The table lists density and mean nearest-neighbour distance for 12 crystals that contain boron, calculated with PET-OMAD-S in UPET. The mean atomic mass derives from the composition alone and was not part of the calculations.

| crystal | structure | mean atomic mass (u) | density (g/cm³) | mean nearest-neighbour distance (Å) |
|---|---|---|---|---|
| B3PC6N2 | P1 | 14 | 3.4 | 1.5852 |
| AlB5N6 | Cm | 14 | 3.5 | 1.5763 |
| Al2BN3 | P6_3mc | 18 | 3.3 | 1.7207 |
| B3AsN2 | P3m1 | 23 | 4.6 | 1.6308 |
| GaB3P2N2 | Amm2 | 24 | 3.8 | 1.7625 |
| NbMoB4 | Immm | 39 | 7.3 | 1.9784 |
| Ga2BP3 | Cmc2_1 | 41 | 4.0 | 2.0978 |
| PdB | Pnma | 59 | 9.5 | 2.0070 |
| Al3BSb2As2 | Amm2 | 61 | 4.4 | 2.3636 |
| GaCu2BSe4 | I-4 | 65 | 5.7 | 2.1987 |
| In2BSbAs2 | Imm2 | 85 | 5.9 | 2.3061 |
| LuRuB | P-62m | 96 | 11.6 | 2.4491 |

The mean nearest-neighbour distance is largest for LuRuB (2.4491 Å) and smallest for AlB5N6 (1.5763 Å). A higher mean atomic mass mostly goes with a larger mean nearest-neighbour distance in this set. The tendency does not hold in every case. Compare B3AsN2 and Al2BN3: the former has the higher mean atomic mass (23 u against 18 u), but its mean nearest-neighbour distance is smaller (1.6308 Å against 1.7207 Å). The calculations say nothing about whether all of these crystals can be prepared. Some are purely hypothetical.